The values in the following table are the effective electron mass and formation energy of 18 crystals of space group P-6m2. I obtained them from LDA calculations carried out in VASP 6.6.1.

| crystal | electron mass (mₑ) | formation energy (eV/atom) |
|---|---|---|
| Lu2ScAlO6 | 0.81 | -3.88 |
| SiCO4 | 0.70 | -2.00 |
| Lu2GaBiO6 | 0.63 | -2.75 |
| Sc2AlGaO6 | 0.58 | -3.40 |
| SnSiO4 | 0.58 | -2.27 |
| NaZnCO3F | 0.43 | -1.95 |
| WMoTe2Se2 | 0.42 | -0.42 |
| Lu2YGaO6 | 0.42 | -3.42 |
| Ca2IBr3 | 0.40 | -2.04 |
| CsBa2PI2 | 0.38 | -1.59 |
| Na3ICl2 | 0.36 | -1.75 |
| ScAlIn2O6 | 0.29 | -2.76 |
| Mg2IBr3 | 0.26 | -1.46 |
| AlGaIn2O6 | 0.25 | -2.39 |
| InBAsN | 0.17 | 0.41 |
| YAlN2 | 0.16 | -1.38 |
| LuZn3As2P | 0.09 | -0.28 |
| B4PN3 | 0.08 | -0.41 |

A higher formation energy mostly goes with a smaller effective electron mass in this table. Compare WMoTe2Se2 and AlGaIn2O6. Although the formation energy of WMoTe2Se2 (-0.42 eV/atom) is higher than that of AlGaIn2O6 (-2.39 eV/atom), the effective electron mass of WMoTe2Se2 (0.42 mₑ) is larger than that of AlGaIn2O6 (0.25 mₑ).